Below are 7 point defects in crystals that contain cobalt with their change in volume per atom, density of states near the Fermi level, distance to the site's neighbours and maximum atomic spin moment. Each value was computed in the unnamed code at the r2SCAN+rVV10 level.

```
crystal  crystal structure                      defect  change in volume (%)  DOS within 0.4 eV of the Fermi level (states/eV per atom)  mean distance to neighbours (Å)  max. spin moment of an atom (μB)
Co                     fcc                    6.25% Hf                 5.130                                                       0.73                             2.60                               2.0
Al3Co               P4/mmm  Mn-doped, cell of 32 atoms                 1.064                                                       0.43                             2.59                               2.8
Co3W              P6_3/mmc  Ti-doped, cell of 24 atoms                −0.544                                                       0.57                             2.53                               0.7
FeCo2Si            Heusler  Pt-doped, cell of 32 atoms                 2.289                                                       0.50                             2.52                               3.2
AlFeCo2            Heusler  Mn-doped, cell of 32 atoms                 1.495                                                       0.29                             2.52                               3.3
Co3Si             P6_3/mmc  Ga-doped, cell of 24 atoms                 5.375                                                       0.92                             2.49                               1.4
Co2B                I4/mcm  Al-doped, cell of 24 atoms                 4.595                                                       0.69                             2.25                               1.5
```

Top of the range in density of states near the Fermi level: Ga-doped Co3Si, 0.92 states/eV per atom. Bottom: Mn-doped AlFeCo2, 0.29 states/eV per atom. A higher density of states near the Fermi level usually goes with a larger change in volume per atom in this table. Not all pairs follow the trend. Ti-doped Co3W has a higher density of states near the Fermi level than Mn-doped AlFeCo2 (0.57 states/eV per atom vs. 0.29 states/eV per atom). Its change in volume per atom is smaller, though: −0.544 % vs. 1.495 %.